This table covers 16 films that contain oxygen. It gives their mean nearest-neighbour distance and band gap, calculated with PBEsol. The program was VASP.

```
crystal,crystal structure,film,mean nearest-neighbour distance (Å),band gap (eV)
TaAlO4(001),C2/m,6.2 Å,1.867,4.297
K4C4S3N4O(010),–,"13 Å, O at the surface",1.696,4.275
Al2Ge2O7(001),C2/c,9.1 Å,1.748,3.417
AlGa2InO6(100),–,"12 Å, In at the surface",1.866,2.368
MgCd2O3(11-20),P3m1,3.4 Å,1.968,1.762
Zn2SO(010),Cm,15.6 Å,2.035,1.732
SnO2(100),P4_2/mnm,11.9 Å,2.045,1.438
LaCuSeO(100),P4/nmm,8.0 Å,2.322,1.402
Cs2NiO2(110),I4/mmm,6.2 Å,2.185,1.136
SiGeO4(001),P-42_1m,11.2 Å,1.797,1.021
GeSnO4(001),P2_1/c,10.2 Å,1.880,1.001
ScIn2Cu3O6(010),C2/m,9.8 Å,1.889,0.702
NaO2(010),Pnnm,5.6 Å,1.672,0.000
Cd3Cu2O5(110),–,"9 Å, Cu at the surface",2.012,0.000
ZrSnO4(001),I4_1/amd,6.9 Å,2.018,0.000
CoPtSeO(11-20),R3m,7.7 Å,2.008,0.000
```

The mean nearest-neighbour distance does not predict the band gap here. No clear tendency is visible. The largest mean nearest-neighbour distance belongs to LaCuSeO(100), at 2.322 Å. The smallest mean nearest-neighbour distance belongs to NaO2(010), at 1.672 Å. Same mean nearest-neighbour distance, nearly: 1.867 Å for TaAlO4(001), 1.889 Å for ScIn2Cu3O6(010). The band gap, however, is 4.297 eV and 0.702 eV.